Crystals that contain manganese compared by volume per atom and maximum atomic spin moment

I ran PBE calculations in VASP for 10 crystals that contain manganese, and the table collects the resulting volume per atom and maximum atomic spin moment.

| crystal | volume per atom (Å³) | max. spin moment of an atom (μB) |
|---|---|---|
| Ta3Mn2Co5B5 (Pmmn) | 10.2 | 1.71 |
| V4MnGeB2 (I4/mcm) | 11.2 | 0.87 |
| Y3Mn8B6 (Fmmm) | 12.1 | 1.96 |
| LaMn9Si2 (I4_1/amd) | 13.1 | 2.34 |
| MnZnPb2O4 (P4/mmm) | 15.7 | 3.47 |
| Mn6Sn3PbC (P6_3/mmc) | 16.1 | 2.14 |
| Mg3Mn6Ge5 (P6_3/m) | 16.2 | 3.02 |
| ZrMn6Ge2Sn4 (P6/mmm) | 16.4 | 2.31 |
| MnSnS2 (C2/m) | 20.9 | 4.22 |
| YMnAu2Sn (P4_2/mnm) | 21.4 | 4.01 |

The largest maximum atomic spin moment in the table belongs to MnSnS2, at 4.22 μB, and the smallest to V4MnGeB2, at 0.87 μB. I see a general tendency for the maximum atomic spin moment to be larger when the volume per atom is larger. It is a tendency, not a law.

The rule does not hold for ZrMn6Ge2Sn4 compared with MnZnPb2O4. Its volume per atom is larger (16.4 Å³ versus 15.7 Å³), but its maximum atomic spin moment is smaller (2.31 μB versus 3.47 μB). The 3 crystals that contain boron have a mean maximum atomic spin moment of 1.51 μB, the others one of 3.07 μB.